Calculated lattice parameter c and volume per atom across crystals of space group R3c

Below are calculated lattice parameter c and volume per atom for 6 crystals of space group R3c. The calculations used HSE06 and ran in the unnamed plane-wave code.

| crystal | c (Å) | volume per atom (Å³) |
|---|---|---|
| ZnSnO3 | 14.027 | 11.222 |
| LiNbSe3 | 17.714 | 22.233 |
| LiTaSe3 | 17.584 | 21.985 |
| BiFeO3 | 13.980 | 12.554 |
| ZnGeO3 | 13.055 | 9.465 |
| CdSnO3 | 14.059 | 12.344 |

Sort the crystals by lattice parameter c, and the volume per atom mostly climbs along with it. ZnSnO3 and BiFeO3 go against the trend. The lattice parameter c is 14.027 Å for ZnSnO3 and 13.980 Å for BiFeO3. But the volume per atom is 11.222 Å³ for ZnSnO3 and 12.554 Å³ for BiFeO3, so it is smaller for ZnSnO3. At the top for lattice parameter c stands LiNbSe3, with 17.714 Å. At the bottom stands ZnGeO3, with 13.055 Å.